Calculated band gaps across crystals that contain lead

The table lists the band gaps of 16 crystals that contain lead, which we calculate with PBE in Quantum ESPRESSO 7.5. The mean atomic mass does not come from the calculations but follows from the formula. Some of these crystals exist only on paper, and calculations like these do not reveal whether every one of them can be made.

| crystal | structure | band gap (eV) | mean atomic mass (u) |
|---|---|---|---|
| Fe2PbO4 | Ama2 | 1.6 | 54.70 |
| HfTi2PbO6 | R32 | 0.0 | 57.74 |
| MgZnPbS3 | Imm2 | 0.7 | 65.51 |
| Zr2TiPb3O9 | Cm | 2.9 | 66.39 |
| TaAlPb2O6 | Amm2 | 1.7 | 71.83 |
| Ge11Pb | P3m1 | 0.0 | 83.84 |
| Hf2Pb2P3Cl3 | P-6m2 | 0.0 | 97.07 |
| ZnPb2SeS2 | P3m1 | 0.7 | 103.81 |
| Sc5Pb3 | P6_3/mcm | 0.0 | 105.80 |
| Ge2Pb2Te2SeS | Pmm2 | 0.3 | 115.74 |
| PbBr2 | fluorite | 2.7 | 122.34 |
| CsPbIBr2 | Pmmm | 2.4 | 125.36 |
| Pb3SeS2 | P3m1 | 1.0 | 127.45 |
| ScTaPd2Pb2 | R3m | 0.4 | 142.19 |
| Pb5Te4Se | I4/mmm | 0.6 | 162.54 |
| HgPbTe2 | P3m1 | 0.3 | 165.75 |

Compare CsPbIBr2 and Pb3SeS2: the mean atomic mass is almost equal (125.36 u, 127.45 u), whereas the band gap differs clearly (2.4 eV, 1.0 eV). Sorting by the mean atomic mass leaves the band gap without any clear pattern.